### Crystals of space group Pmm2: volume per atom, density of states near the Fermi level and density

Listed below are 14 crystals of space group Pmm2 together with their volume per atom, density of states near the Fermi level and density. These values were obtained from calculations with r2SCAN performed in the unnamed code.

| crystal | volume per atom (Å³) | DOS within 0.2 eV of the Fermi level (states/eV per atom) | density (g/cm³) |
|---|---|---|---|
| TaNbN2 | 10.819 | 0.039 | 11.583 |
| AlGa3Bi3P | 28.726 | 0.038 | 6.460 |
| CuPd3Sn2Bi2 | 21.288 | 0.430 | 10.123 |
| Ta2WMoN4 | 10.449 | 0.387 | 13.860 |
| AlGa3Bi3N | 25.153 | 0.411 | 7.238 |
| VGeSnC | 18.562 | 0.668 | 5.687 |
| Zn3Ag3Ge2 | 16.544 | 0.299 | 8.344 |
| Nb2CN | 11.181 | 0.525 | 7.865 |
| AlCu6Ge | 12.207 | 0.269 | 8.177 |
| AlPt2Mo | 14.944 | 0.541 | 14.253 |
| TiTa2NbN4 | 10.542 | 0.453 | 11.001 |
| AlGa3Bi3As | 29.544 | 0.032 | 6.590 |
| InCu6Sn | 14.941 | 0.332 | 8.541 |
| Ta2NbVN4 | 10.290 | 0.059 | 11.332 |

- The density of states near the Fermi level ranged from 0.032 states/eV per atom for AlGa3Bi3As to 0.668 states/eV per atom for VGeSnC.
- For these crystals, the volume per atom was not a useful guide to the density of states near the Fermi level, as the two showed no clear relation.
- In the series AlGa3Bi3N 0.411 states/eV per atom, AlGa3Bi3P 0.038 states/eV per atom, AlGa3Bi3As 0.032 states/eV per atom, where a single element was replaced by the next one down its group, the density of states near the Fermi level fell at each step.